# Crystals of space group I4/mmm: densities of states near the Fermi level

This table gives the densities of states near the Fermi level of 14 crystals of space group I4/mmm as calculated with PBEsol in FLEUR MaX-R8.1. The geometries come from a prior relaxation with PBE, a method other than the one used for the properties. The mean atomic mass in the table is not a calculated result but follows directly from the formula.

| crystal | DOS within 0.2 eV of the Fermi level (states/eV per atom) | mean atomic mass (u) |
|---|---|---|
| W5Mo2 | 0.520 | 158.7 |
| CsHf2P2 | 0.486 | 110.4 |
| In4Ni | 0.484 | 103.6 |
| BaPd2As2 | 0.461 | 100.0 |
| Cd2SnSe3 | 0.199 | 96.7 |
| CuAgSn | 0.322 | 96.7 |
| CaPd2As2 | 0.385 | 80.6 |
| CsZr2P2 | 0.516 | 75.5 |
| TaNb2N3 | 0.460 | 68.1 |
| LaMn2Si2 | 0.621 | 61.0 |
| CsTi2P2 | 0.632 | 58.1 |
| MoSi2 | 0.087 | 50.7 |
| TiAl2 | 0.533 | 33.9 |
| Li2YB2C | 0.324 | 22.7 |

The density of states near the Fermi level spans from 0.087 states/eV per atom for MoSi2 to 0.632 states/eV per atom for CsTi2P2. The mean atomic mass and the density of states near the Fermi level show no clear relation in this table.